**Crystals that contain vanadium: formation energy and Fermi velocity**

This table covers 8 crystals that contain vanadium. The columns give formation energy and Fermi velocity, calculated with revPBE in SIESTA. Unlike the other values, the mean atomic mass is fixed by the formula.

| crystal | structure | mean atomic mass (u) | formation energy (eV/atom) | mean Fermi velocity (×10⁵ m/s) |
|---|---|---|---|---|
| ScVMo2 | P2/m | 72 | 0.1281 | 3.543 |
| NbV | CsCl type | 72 | 0.0548 | 3.847 |
| NbVMo2 | P2/m | 84 | −0.0679 | 4.921 |
| VWC2 | P-3m1 | 65 | −0.1167 | 3.261 |
| VMoC2 | P-3m1 | 43 | −0.1296 | 2.932 |
| TaVC2 | P-3m1 | 64 | −0.2646 | 3.299 |
| VMoN2 | P-3m1 | 44 | −0.8138 | 4.688 |
| NbVN2 | P-6m2 | 43 | −1.0994 | 3.043 |

Where the mean atomic mass is higher, the Fermi velocity is mostly higher too. Compare ScVMo2 and VMoN2. For ScVMo2, the mean atomic mass is 72 u, for VMoN2 it is 44 u. So the mean atomic mass of ScVMo2 is higher. But the Fermi velocity of ScVMo2, 3.543 ×10⁵ m/s, is lower than that of VMoN2, 4.688 ×10⁵ m/s.